For 14 crystals that contain magnesium, I give the maximum atomic spin moment and band gap on the k-point mesh below. These are calculated values, obtained with r2SCAN as implemented in VASP. I used structures that had already been relaxed with PBE+U. Gaps under 0.1 eV are given as zero. Mean atomic masses come from the chemical formulas and are not part of the computed results. Caveat: calculations of this kind say nothing about whether all of these crystals can be made, and some have only been described on paper.

```
crystal               max. spin moment of an atom (μB)  gap on the k-point mesh (eV)  mean atomic mass (u)
MgCrCu2F7 (Imma)                                  2.92                           0.6                 30.58
MgV8Fe3O16 (P-4m2)                                3.73                           0.0                 30.55
Rb2MgFe3F12 (C2/m)                                4.21                           0.0                 32.82
MgMnSi2O6 (C2/c)                                  4.57                           2.9                 23.14
K3MgNi2F9 (P4/mmm)                                1.78                           2.5                 28.66
MgCrAg2F7 (Imma)                                  2.88                           2.1                 38.64
Mg2Ta2Mn2O9 (P-3c1)                               4.52                           2.9                 44.29
MgMn2F10 (C2)                                     2.75                           1.1                 24.94
Mg2CrGaO5 (P6_3/mmc)                              3.00                           2.2                 27.81
Mg3Fe9O16 (C222)                                  4.11                           0.0                 29.70
Mg3NiP2O9 (C2/m)                                  1.74                           2.4                 22.50
MgMn4O9 (P4/n)                                    3.48                           0.0                 27.72
MgCo2O3 (Immm)                                    2.59                           0.2                 31.69
MgMn7O12 (R-3)                                    3.89                           0.0                 30.04
```

For the 3 entries that contain iron, the mean band gap on the k-point mesh comes to 0.0 eV. For the others it is 1.5 eV. I find no clear link between the band gap on the k-point mesh and the mean atomic mass for these crystals.